### A computational survey of elastic constant C12, shear modulus and lattice parameter a in crystals of the Cu3Au type

The following table summarizes calculated elastic constant C12, shear modulus and lattice parameter a for 12 crystals of the Cu3Au type. The calculations employed SevenNet-l3i5 as implemented in SevenNet.

| crystal | C12 (GPa) | shear modulus (GPa) | a (Å) |
|---|---|---|---|
| VIr3 | 253 | 153.23 | 3.840 |
| FePt3 | 252 | 102.43 | 3.897 |
| Pd3Ir | 187 | 65.20 | 3.932 |
| Ni3Si | 174 | 79.14 | 3.497 |
| Pd3Pt | 169 | 56.96 | 3.955 |
| ZrCo3 | 162 | 42.52 | 3.754 |
| HfCo3 | 162 | 37.68 | 3.728 |
| GaNi3 | 161 | 67.57 | 3.576 |
| Cu3Pd | 134 | 51.45 | 3.716 |
| Ni3Sb | 133 | 56.49 | 3.724 |
| TiCo3 | 130 | 41.28 | 3.602 |
| Fe3Sb | 107 | 37.21 | 3.792 |

In general, the elastic constant C12 is higher where the shear modulus is higher, although the relation is not strict. A counterexample is given by Ni3Sb and HfCo3. With a shear modulus of 56.49 GPa, Ni3Sb exceeds HfCo3 (37.68 GPa) in this respect, but its elastic constant C12, 133 GPa, is lower than the 162 GPa found for HfCo3.